### Comparing films with (110) faces that contain sulfur by minimum direct gap, ionisation energy and electron affinity

Here we look at 7 films with (110) faces that contain sulfur. For each one, the table gives the minimum direct gap, ionisation energy and electron affinity as calculated with revTPSS using VASP 6.6.1. These calculations start from structures that had already been relaxed with PBEsol.

```
crystal        crystal structure                    film  minimum direct gap (eV)  ionisation energy (eV)  electron affinity (eV)
LaSO(110)                   Cmce                   5.4 Å                     2.38                     4.0                     1.6
Zn2SeS(110)                    –   8 Å, S at the surface                     2.17                     5.9                     3.7
Zn5Se3S2(110)                  –  10 Å, S at the surface                     2.02                     5.8                     3.7
InAgS2(110)                I-42d                   8.2 Å                     1.36                     5.8                     4.5
CuBS2(110)                 I-42d                   5.3 Å                     1.18                     5.6                     4.4
TiSnS4(110)                 Imma                   5.0 Å                     0.87                     6.0                     5.2
In2TeS(110)               Pmn2_1                   7.8 Å                     0.87                     5.4                     4.6
```

One trend stands out: when the minimum direct gap is larger, the electron affinity is in most cases smaller. Exceptions do occur, such as InAgS2(110) compared with CuBS2(110). With 1.36 eV against 1.18 eV, InAgS2(110) has the larger minimum direct gap, but its electron affinity (4.5 eV) is larger than that of CuBS2(110) (4.4 eV).